Mean nearest-neighbour distance and band gap computed for a set of crystals that contain vanadium

This table holds the mean nearest-neighbour distance and band gap for 10 crystals that contain vanadium. None of it is measured: the numbers were computed with rSCAN, using VASP 6.6.1. No calculation is needed for the mean atomic mass: it follows from the chemical formula. A calculation like this cannot show whether each crystal can be made, and a few of them are known only on paper.

| crystal | mean nearest-neighbour distance (Å) | band gap (eV) | mean atomic mass (u) |
|---|---|---|---|
| VAlO4 (Cmmm) | 1.861 | 0.45 | 23.65 |
| Li2NbVO6 (Fm-3m) | 2.036 | 0.83 | 25.37 |
| Na2NbVO6 (Fm-3m) | 2.046 | 0.83 | 28.58 |
| K2NbVO6 (Fm-3m) | 2.079 | 0.81 | 31.80 |
| Rb2NbVO6 (Fm-3m) | 2.108 | 0.82 | 41.08 |
| VCoSi (half-Heusler) | 2.328 | 0.79 | 45.99 |
| Zr2Hf2VN5 (R-3m) | 2.215 | 0.00 | 66.04 |
| VRh (CsCl type) | 2.626 | 0.00 | 76.93 |
| VMo3 (Fm-3m) | 2.690 | 0.00 | 84.70 |
| VPt (CsCl type) | 2.697 | 0.00 | 123.01 |

Averaged over the 4 crystals that contain niobium, the band gap is 0.82 eV, compared with 0.21 eV for the remaining ones. If you sort by mean atomic mass, you will see the band gap fall as the mean atomic mass rises for most of the crystals, though not for every one. For Rb2NbVO6 and VAlO4 the rule breaks down. The mean atomic mass is 41.08 u for Rb2NbVO6 and 23.65 u for VAlO4, while the band gap is 0.82 eV for Rb2NbVO6 and 0.45 eV for VAlO4, so the band gap of Rb2NbVO6 is larger.